Volume per atom and density of crystals of two elements

The volume per atom and density given below for 6 crystals of two elements come from calculations with PBE+D3(BJ) in the unnamed code. The column of mean atomic masses is derived from the formulas, not from the calculations.

```
crystal     structure  volume per atom (Å³)  density (g/cm³)  mean atomic mass (u)
FeO         rock salt                  9.82             6.07                  35.9
W2C         CdI2 type                 12.40            16.95                 126.6
Mo3Si           Pm-3n                 14.33             9.15                  79.0
MoTe2              P1                 24.12             8.06                 117.0
MoTe2    2H-MoS2 type                 24.17             8.04                 117.0
Sn3Se           Fm-3m                 24.76             7.30                 108.8
```

The volume per atom is largest for Sn3Se (24.76 Å³) and smallest for FeO (9.82 Å³). The volume per atom does not follow the mean atomic mass in any evident way here.